## Calculated band gap and mean nearest-neighbour distance of crystals that contain selenium

This table covers 7 crystals that contain selenium. Their band gap and mean nearest-neighbour distance were calculated with rev-vdW-DF2 using VASP.

| crystal | band gap (eV) | mean nearest-neighbour distance (Å) |
|---|---|---|
| Sn2TeSe (Pmc2_1) | 0.443 | 2.84 |
| HfVSe2S2 (P3m1) | 0.000 | 2.50 |
| TiMoTe2Se2 (P3m1) | 0.000 | 2.62 |
| InGe2BiSe5 (P3m1) | 0.000 | 2.74 |
| Bi2Sb2Te5Se (Pm) | 0.218 | 2.99 |
| WMoTe3Se (P-3m1) | 0.335 | 2.68 |
| WSeS (Imm2) | 0.921 | 2.46 |

The mean nearest-neighbour distance gives little guide to the band gap here.